Computed volume per atom, density and maximum atomic spin moment for crystals of space group C2/c

Calculations with PBEsol, performed in the unnamed code, provide the volume per atom, density and maximum atomic spin moment of the 16 crystals of space group C2/c shown below.

| crystal | volume per atom (Å³) | density (g/cm³) | max. spin moment of an atom (μB) |
|---|---|---|---|
| NiPt3 | 14.1 | 19.02 | 0.833 |
| CoCu3 | 11.1 | 9.35 | 1.470 |
| FeNi | 10.8 | 8.80 | 2.528 |
| Co5B2 | 8.9 | 8.45 | 1.190 |
| Co4B3 | 8.0 | 7.92 | 0.246 |
| Mn5B2 | 9.1 | 7.74 | 1.041 |
| Fe5B2 | 9.2 | 7.73 | 2.146 |
| AlCo2Cu | 11.3 | 7.69 | 1.101 |
| Fe4B3 | 8.2 | 7.36 | 1.644 |
| Ti2CrN3 | 9.0 | 5.85 | 1.664 |
| SrCoGe2O6 | 12.4 | 5.21 | 2.551 |
| LiMn2O3 | 9.2 | 4.93 | 3.632 |
| Mn2ZnS3 | 15.6 | 4.81 | 3.848 |
| FeTeO4F | 14.2 | 4.46 | 3.793 |
| Cr2F5 | 12.6 | 3.74 | 2.923 |
| FeSO4F | 12.1 | 3.36 | 3.837 |

A larger maximum atomic spin moment tends to go with a lower density, although the relation is not strict. Against this tendency, the density of FeNi is higher than that of AlCo2Cu, 8.80 g/cm³ as opposed to 7.69 g/cm³, even though FeNi has the larger maximum atomic spin moment of the two (2.528 μB as opposed to 1.101 μB). CoCu3 likewise departs from the trend. Its maximum atomic spin moment (1.470 μB) is larger than that of Co4B3 (0.246 μB), while its density, at 9.35 g/cm³, is higher than the 7.92 g/cm³ of Co4B3.